## Crystals of space group R-3m: longitudinal speed of sound, Debye temperature and maximum zone-centre phonon frequency without LO shift

We ran MACE-MPA-0 calculations in MACE for 13 crystals of space group R-3m. The table shows the resulting longitudinal speed of sound, Debye temperature and maximum zone-centre phonon frequency without LO shift.

| crystal | longitudinal speed of sound (km/s) | elastic Debye temperature (K) | max. phonon at Γ, no LO shift (cm⁻¹) |
|---|---|---|---|
| Ti2Nb2MoC5 | 8.93 | 768.71 | 682.42 |
| ZrVN2 | 7.22 | 581.59 | 452.83 |
| Sc3Zn2InO8 | 6.98 | 523.00 | 591.53 |
| AlNiCu2 | 5.43 | 411.00 | 313.58 |
| Co3AgW2 | 5.16 | 371.31 | 377.83 |
| LiGa4Fe6 | 5.05 | 374.07 | 489.45 |
| CeTiS2 | 4.94 | 341.94 | 299.63 |
| In2Fe3Mo3 | 4.42 | 219.41 | 223.54 |
| CaSnSe2 | 4.18 | 253.22 | 180.54 |
| Mg4InSb | 4.10 | 229.14 | 213.36 |
| PdPt3 | 4.05 | 234.70 | 195.06 |
| TaCu | 3.74 | 217.19 | 169.88 |
| RbPt2S3 | 2.74 | 162.81 | 332.17 |

The highest maximum zone-centre phonon frequency without LO shift is found for Ti2Nb2MoC5 (682.42 cm⁻¹), the lowest maximum zone-centre phonon frequency without LO shift for TaCu (169.88 cm⁻¹). Crystals with a higher longitudinal speed of sound mostly have a higher maximum zone-centre phonon frequency without LO shift as well. Not all crystals follow this. CaSnSe2 has a higher longitudinal speed of sound than RbPt2S3, 4.18 km/s against 2.74 km/s. Its maximum zone-centre phonon frequency without LO shift, 180.54 cm⁻¹, is still lower than the 332.17 cm⁻¹ of RbPt2S3.